### Calculated electron affinity and band gap of sheets that contain molybdenum

The values in the table come from PBEsol calculations in GPAW 26.7.0 and give the electron affinity and band gap of 7 sheets that contain molybdenum. Before these calculations, the crystal structures are relaxed with rev-vdW-DF2.

```
crystal            form  electron affinity (eV)  band gap (eV)
MoO3           3 layers                   6.813          1.642
WMoTe2Se2  single layer                   3.685          1.272
MoS2           3 layers                   4.367          1.067
WMoTe4         2 layers                   3.767          0.968
WMoTe3Se       2 layers                   3.723          0.881
MoTe2          4 layers                   4.053          0.759
MoCl3      single layer                   4.930          0.374
```

We find no clear connection between the electron affinity and the band gap of these crystals.